Computed maximum zone-centre phonon frequency without LO shift, volume per atom and minimum optical phonon frequency of crystals of two elements

Calculated values (PET-OMat-S, UPET) of the maximum zone-centre phonon frequency without LO shift, volume per atom and minimum optical phonon frequency are listed for 19 crystals of two elements. Unlike the other columns, the mean atomic mass is not a result of the calculations but of the formula.

```
crystal   structure  max. phonon at Γ, no LO shift (cm⁻¹)  volume per atom (Å³)  mean atomic mass (u)  min. optical phonon at Γ (cm⁻¹)
LuPt3    Cu3Au type                                159.37                 16.88                 190.1                            115.6
NbAu7         Im-3m                                152.14                 18.12                 184.0                            −36.0
TaW4           Fmmm                                204.77                 16.51                 183.3                             76.3
Pd2Ir          Cmmm                                211.76                 14.96                 135.0                            104.9
Ta7Ni6         R-3m                                336.23                 14.50                 124.5                             69.3
CdTe       wurtzite                                134.26                 36.37                 120.0                             28.0
Nb5W2        I4/mmm                                231.52                 17.60                 118.9                             50.0
YSn3          Fm-3m                                102.14                 27.98                 111.3                             64.5
Y3Ag4           R-3                                155.56                 23.43                  99.7                             36.1
Ni7Sn4        P-6m2                                263.24                 14.79                  80.5                             50.2
Cu3Ag          Pmmn                                216.96                 13.34                  74.6                             71.5
PdS       NiAs type                                207.31                 16.42                  69.2                             90.6
CoSe      NiAs type                                223.63                 14.75                  69.0                             84.4
Fe3Pd         Fm-3m                                221.16                 12.94                  68.5                            194.4
Ni7Pd          C2/m                                298.68                 11.40                  64.7                            125.5
CoCu3    Cu3Au type                                251.66                 11.63                  62.4                            167.3
Ni2Cu5         R-3m                                279.09                 11.42                  62.2                             52.9
Fe5Co2         C2/m                                300.81                 11.45                  56.7                            118.1
Si11Ge         C222                                315.93                 15.62                  31.8                             39.1
```

Of all entries, CdTe has the largest volume per atom and Ni7Pd the smallest: 36.37 Å³ and 11.40 Å³. Volume per atom and maximum zone-centre phonon frequency without LO shift mostly run opposite: a larger volume per atom usually means a lower maximum zone-centre phonon frequency without LO shift.

Si11Ge and Fe3Pd go against this. Si11Ge has the larger volume per atom (15.62 Å³ against 12.94 Å³), yet its maximum zone-centre phonon frequency without LO shift is higher: 315.93 cm⁻¹ against 221.16 cm⁻¹. Of the crystals, 3 contain copper. Their mean volume per atom is 12.13 Å³, against 17.73 Å³ for the others. Though Ta7Ni6 and CoSe differ little in volume per atom (14.50 Å³ against 14.75 Å³), their maximum zone-centre phonon frequencies without LO shift differ clearly (336.23 cm⁻¹ against 223.63 cm⁻¹). Imaginary phonon frequencies appear in the table as negative values. A structure with such a frequency is not stable in the form computed.